Films that contain germanium: work function and surface energy

We report calculated work function and surface energy for 9 films that contain germanium. Calculations used PBE in VASP 6.6.1.

| crystal | crystal structure | film | work function (eV) | surface energy (J/m²) |
|---|---|---|---|---|
| MoGeO4(010) | Cmmm | 6.7 Å | 5.31 | 0.728 |
| ScAuGe(100) | P4/nmm | 7.1 Å | 3.75 | 0.791 |
| PdGe(010) | Pnma | 7.1 Å | 4.41 | 1.053 |
| PtGe(100) | Pnma | 5.8 Å | 4.87 | 1.210 |
| Ni2Ge(100) | Pnma | 7.7 Å | 4.62 | 1.245 |
| LaMn2Ge2(101) | I4/mmm | 7.6 Å | 4.34 | 1.301 |
| MgMnGe(100) | P4/nmm | 9.7 Å | 4.22 | 1.308 |
| CoNiSi3Ge(11-20) | R3m | 5.8 Å | 4.80 | 1.344 |
| NiRuSiGe(001) | P2_1 | 4.8 Å | 4.78 | 1.509 |

The highest surface energy is found for NiRuSiGe(001), the lowest surface energy for MoGeO4(010). Work function varies independently of surface energy across the listed crystals, as far as the table shows. Averaged over the 3 crystals that contain nickel, the surface energy is 1.366 J/m². The other crystals average 1.065 J/m².